Crystals of space group Pnnm that contain germanium and their net spin moment per atom outside the frozen 4f shells and lattice parameter c

This table lists net spin moment per atom outside the frozen 4f shells and lattice parameter c for 12 crystals of space group Pnnm that contain germanium, all calculated with PBE in VASP 6.6.1.

```
crystal	net moment per atom, without frozen 4f (μB)	c (Å)
SmMn4SiGe	0.114	3.919
Dy3Ni7Ge4	0.000	3.982
SmMn4Ge2	0.197	4.007
NdFe2Co2Ge2	0.972	4.027
PrFe2Co2Ge2	0.989	4.034
Nd2MnGe2P	0.464	4.045
ErFe4Ge2	1.167	4.081
SmFeRe3Ge2	0.126	4.086
SmFe4Ge2	1.204	4.100
TmV4SiGe	0.007	4.261
ErV4SiGe	0.000	4.268
Pr3Ni2Au6Ge3	0.000	4.526
```

If you try to line up net spin moment per atom outside the frozen 4f shells against lattice parameter c here, no pattern really shows up. If you split off the 5 crystals that contain iron, their average net spin moment per atom outside the frozen 4f shells is 0.892 μB, compared with 0.112 μB for the others.